This table contains 9 crystals of two elements. Their Fermi velocity and density of states near the Fermi level were computed in SIESTA with vdW-DF. Relaxation of the crystal structures was carried out earlier with PBEsol. The mean atomic mass in the table is not a result of the calculations but follows from the formula.

\begin{tabular}{lrrrr}
\hline
crystal & structure & mean atomic mass (u) & mean Fermi velocity (×10⁵ m/s) & DOS within 0.2 eV of the Fermi level (states/eV per atom) \\
\hline
TiN & rock salt & 31 & 7.10 & 0.415 \\
CoSi & CsCl type & 44 & 2.50 & 0.886 \\
AgAu & NiAs type & 152 & 8.92 & 0.260 \\
FeCo & Cmmm & 57 & 3.59 & 0.858 \\
WGe2 & I4/mmm & 110 & 4.67 & 0.277 \\
VPt2 & Immm & 147 & 4.69 & 0.684 \\
AuSn & NiAs type & 158 & 11.86 & 0.307 \\
CoRu & R-3m & 80 & 4.14 & 1.379 \\
VN & rock salt & 32 & 4.35 & 0.848 \\
\hline
\end{tabular}

For AuSn a Fermi velocity of 11.86 ×10⁵ m/s was obtained, the highest in the set, and for CoSi one of 2.50 ×10⁵ m/s, the lowest. Where the Fermi velocity is higher, the density of states near the Fermi level is mostly lower. This tendency is not followed by TiN and WGe2. Although TiN has the higher Fermi velocity (7.10 ×10⁵ m/s, compared with 4.67 ×10⁵ m/s for WGe2), its density of states near the Fermi level of 0.415 states/eV per atom is higher than the 0.277 states/eV per atom of WGe2. For the 3 entries that contain cobalt, the mean Fermi velocity comes to 3.41 ×10⁵ m/s. The other entries give a mean of 6.93 ×10⁵ m/s.